We consider 11 crystals of space group I-4. For each of them, shear modulus, elastic constant C11, elastic constant C33 and volume per atom were calculated with Stillinger-Weber, using LAMMPS 22 Jul 2025.

| crystal | shear modulus (GPa) | C11 (GPa) | C33 (GPa) | volume per atom (Å³) |
|---|---|---|---|---|
| Hg5Te4Se | 15 | 62 | 59 | 32.51 |
| ZnHg4Te4Se | 16 | 65 | 62 | 31.43 |
| CdHg4Te4Se | 16 | 63 | 60 | 32.58 |
| Zn2CdHgTe4 | 19 | 67 | 68 | 31.00 |
| Cd4HgTe5 | 19 | 65 | 62 | 33.92 |
| Zn4HgTe5 | 19 | 73 | 71 | 29.36 |
| Cd5Te4Se | 22 | 70 | 67 | 32.62 |
| Zn5Te4Se | 25 | 92 | 86 | 27.17 |
| Cd4HgSe5 | 28 | 87 | 84 | 27.77 |
| Zn4TeSe2S | 33 | 111 | 108 | 23.54 |
| Cd4HgS5 | 38 | 108 | 104 | 24.89 |

Next we compare the elastic constant C33 with the volume per atom. Crystals with a higher elastic constant C33 mostly have a smaller volume per atom. Cd4HgTe5 and Hg5Te4Se run against this tendency. Although Cd4HgTe5 has the higher elastic constant C33 (62 GPa, compared with 59 GPa for Hg5Te4Se), its volume per atom of 33.92 Å³ is larger than the 32.51 Å³ of Hg5Te4Se.